# A table of density, formation energy and volume per atom for crystals of space group P3m1

This table brings together 12 crystals of space group P3m1 and their density, formation energy and volume per atom. The numbers come from PBEsol calculations run in VASP. The mean atomic mass is included for reference and follows from the formula alone.

```json
[
  {"crystal": "CoAgAu4Sn6", "density (g/cm³)": 10.8, "formation energy (eV/atom)": -0.1557, "volume per atom (Å³)": 21.267, "mean atomic mass (u)": 138.91},
  {"crystal": "In4Ag3Au", "density (g/cm³)": 10.0, "formation energy (eV/atom)": 0.0065, "volume per atom (Å³)": 20.380, "mean atomic mass (u)": 122.48},
  {"crystal": "Zr3Hf2TiN6", "density (g/cm³)": 9.4, "formation energy (eV/atom)": -1.9553, "volume per atom (Å³)": 11.253, "mean atomic mass (u)": 63.55},
  {"crystal": "GePb2Se3", "density (g/cm³)": 7.7, "formation energy (eV/atom)": -0.4194, "volume per atom (Å³)": 25.984, "mean atomic mass (u)": 120.66},
  {"crystal": "Al3Cu4Ag3", "density (g/cm³)": 7.7, "formation energy (eV/atom)": -0.0190, "volume per atom (Å³)": 14.209, "mean atomic mass (u)": 65.87},
  {"crystal": "LuCuAsI", "density (g/cm³)": 7.0, "formation energy (eV/atom)": -0.5506, "volume per atom (Å³)": 26.047, "mean atomic mass (u)": 110.08},
  {"crystal": "NbSiGe2Sn2C2", "density (g/cm³)": 5.9, "formation energy (eV/atom)": 0.5608, "volume per atom (Å³)": 18.718, "mean atomic mass (u)": 65.96},
  {"crystal": "Al2InAs2P", "density (g/cm³)": 4.1, "formation energy (eV/atom)": -0.3513, "volume per atom (Å³)": 23.676, "mean atomic mass (u)": 58.27},
  {"crystal": "BaTiS3", "density (g/cm³)": 4.1, "formation energy (eV/atom)": -1.3921, "volume per atom (Å³)": 22.935, "mean atomic mass (u)": 56.28},
  {"crystal": "TiAl3Co", "density (g/cm³)": 4.0, "formation energy (eV/atom)": -0.2860, "volume per atom (Å³)": 15.460, "mean atomic mass (u)": 37.55},
  {"crystal": "Si3C13", "density (g/cm³)": 3.5, "formation energy (eV/atom)": 0.2687, "volume per atom (Å³)": 7.229, "mean atomic mass (u)": 15.02},
  {"crystal": "SrCa3Mg8", "density (g/cm³)": 2.0, "formation energy (eV/atom)": -0.1083, "volume per atom (Å³)": 28.318, "mean atomic mass (u)": 33.52}
]
```

Looking down the density column, the largest value belongs to CoAgAu4Sn6 (10.8 g/cm³) and the smallest to SrCa3Mg8 (2.0 g/cm³). A higher density mostly goes with a higher mean atomic mass here, although the trend is not strict. Not every crystal fits, though. Zr3Hf2TiN6 has a higher density than LuCuAsI (9.4 g/cm³ against 7.0 g/cm³), yet a lower mean atomic mass (63.55 u against 110.08 u). The heavier atoms of LuCuAsI would suggest a higher density, yet it is less dense than Zr3Hf2TiN6. The explanation lies in the volume per atom: 26.047 Å³ for LuCuAsI and 11.253 Å³ for Zr3Hf2TiN6. As density is mean atomic mass over volume per atom, the larger volume decides the outcome. Taking the 3 crystals that contain silver on their own, their density averages 9.5 g/cm³. For the remaining crystals the mean is 5.3 g/cm³.